### Computed formation energy and minimum direct gap in a set of crystals that contain strontium

For 14 crystals that contain strontium, the formation energy and minimum direct gap were calculated with PBEsol, using VASP. The results are given in the following table.

```
crystal,structure,formation energy (eV/atom),minimum direct gap (eV)
SrCaPb2O6,I-42m,-1.7671,0.2
Sr3TeO2,P-3m1,-2.2395,0.4
SrHfO2,R3m,-2.5181,0.6
K4SrSe2I2,P4/mmm,-1.2960,1.8
Sr3ZnO4,Cmmm,-2.3299,1.9
SrTi2GeO6,P4/mmm,-2.6898,2.1
SrZnO2,Pnma,-2.1783,2.2
Sr2TiGeO6,P-3m1,-2.6276,2.4
SrNb6O16,Amm2,-2.8436,2.4
BaSrI2F2,P2_1/m,-2.9099,4.0
Cs2Sr2Br3Cl3,P-4m2,-2.2173,4.7
Ra2SrP2O8,R-3m,-2.9398,5.4
BaSr3F8,R-3m,-3.9294,6.8
SrF2,Pnma,-3.9269,7.1
```

- Of all entries, SrF2 has the largest minimum direct gap (7.1 eV) and SrCaPb2O6 the smallest (0.2 eV).
- A larger minimum direct gap mostly goes together with a lower formation energy in this table.
- An exception is found in Cs2Sr2Br3Cl3 and SrTi2GeO6: the minimum direct gap of Cs2Sr2Br3Cl3 is larger (4.7 eV against 2.1 eV), but its formation energy of -2.2173 eV/atom is higher than the -2.6898 eV/atom of SrTi2GeO6.
- Averaged over the 3 crystals that contain fluorine, the minimum direct gap is 6.0 eV, against 2.2 eV for the remaining crystals.